Reading a table of effective hole mass and band gap for crystals that contain nitrogen

We calculated the effective hole mass and band gap of 16 crystals that contain nitrogen with GLLB-SC, running the calculations in GPAW. The table gathers the results. The structures used here were relaxed beforehand with PBE, another method. The mean atomic mass was not calculated in the usual sense. You can get it from the formula alone.

<table>
<tr><th>crystal</th><th>structure</th><th>hole mass (mₑ)</th><th>band gap (eV)</th><th>mean atomic mass (u)</th></tr>
<tr><td>SiC5N8</td><td>I-4</td><td>2.0</td><td>1.81</td><td>14.3</td></tr>
<tr><td>Al5BN6</td><td>P3m1</td><td>0.8</td><td>5.99</td><td>19.1</td></tr>
<tr><td>ScAl4BN6</td><td>P3m1</td><td>1.0</td><td>4.46</td><td>20.6</td></tr>
<tr><td>Al4InBN6</td><td>P3m1</td><td>0.8</td><td>2.42</td><td>26.5</td></tr>
<tr><td>Ti2N2O</td><td>Cc</td><td>1.6</td><td>2.84</td><td>27.9</td></tr>
<tr><td>MgGeN2</td><td>R-3m</td><td>0.8</td><td>4.06</td><td>31.2</td></tr>
<tr><td>NbNO</td><td>I4_1md</td><td>0.7</td><td>2.66</td><td>41.0</td></tr>
<tr><td>Zn2GeSnN4</td><td>Pc</td><td>0.4</td><td>1.51</td><td>47.3</td></tr>
<tr><td>Ga3InN4</td><td>Pc</td><td>0.4</td><td>1.89</td><td>47.5</td></tr>
<tr><td>Ga3InN4</td><td>Cm</td><td>0.4</td><td>1.75</td><td>47.5</td></tr>
<tr><td>Ga6P5N</td><td>C222</td><td>0.3</td><td>1.47</td><td>48.9</td></tr>
<tr><td>GaInN2</td><td>Pmn2_1</td><td>0.3</td><td>1.02</td><td>53.1</td></tr>
<tr><td>AlIn3N4</td><td>Pm</td><td>0.3</td><td>1.03</td><td>53.4</td></tr>
<tr><td>HfNF</td><td>Pmn2_1</td><td>1.2</td><td>4.81</td><td>70.5</td></tr>
<tr><td>Hf2SnN4</td><td>Imma</td><td>0.7</td><td>2.97</td><td>76.0</td></tr>
<tr><td>Hf2N2O</td><td>Cc</td><td>1.4</td><td>4.41</td><td>80.2</td></tr>
</table>

There is a tendency here, though not a strict law. A larger band gap generally goes with a larger effective hole mass. Not every pair follows this rule. Al5BN6 has a larger band gap than SiC5N8 (5.99 eV against 1.81 eV), yet its effective hole mass is smaller: 0.8 mₑ against 2.0 mₑ.